Table of minimum optical phonon frequency, maximum zone-centre phonon frequency without LO shift and Poisson's ratio for crystals that contain nickel

This table holds calculated values of the minimum optical phonon frequency, maximum zone-centre phonon frequency without LO shift and Poisson's ratio for 13 crystals that contain nickel. The calculations were done in SevenNet at the SevenNet-0 level.

| crystal | structure | min. optical phonon at Γ (cm⁻¹) | max. phonon at Γ, no LO shift (cm⁻¹) | Poisson's ratio |
|---|---|---|---|---|
| Fe2CoNi5 | Pmmm | 126.98 | 281.46 | 0.3598 |
| Mg2Ni3N | R-3m | −269.24 | 422.66 | 0.3348 |
| CoNi2Pt | P2/m | 75.71 | 261.97 | 0.3698 |
| MnFeCo3Ni3 | R-3m | 111.55 | 255.86 | 0.3385 |
| Ni4Si3Ge | P2_1/m | 79.71 | 353.60 | 0.3932 |
| Ti2FeNiO6 | R3 | 143.85 | 600.92 | 0.4026 |
| Hf2FeNiO6 | R3 | 98.66 | 601.19 | 0.3932 |
| MgNiO2 | P3m1 | 78.63 | 505.99 | 0.2979 |
| Ni4Pt3IrSi8 | Pm | 55.27 | 383.50 | 0.3871 |
| Ni3PdGe4 | Pm | 64.27 | 253.31 | 0.4028 |
| Fe3Ni4 | C2/m | 85.27 | 267.61 | 0.2873 |
| Fe2Ni2AuPt3 | Pmm2 | 44.00 | 197.50 | 0.3663 |
| Fe4Ni5Pt | P2/m | 60.46 | 277.13 | 0.3763 |

The maximum zone-centre phonon frequency without LO shift does not follow the Poisson's ratio in any clear way across this table. Among these crystals, Ni3PdGe4 has the highest Poisson's ratio, at 0.4028, and Fe3Ni4 the lowest Poisson's ratio, at 0.2873. Imaginary phonon frequencies are written in the table as negative numbers. If any appear, the structure cannot be stable in this particular form.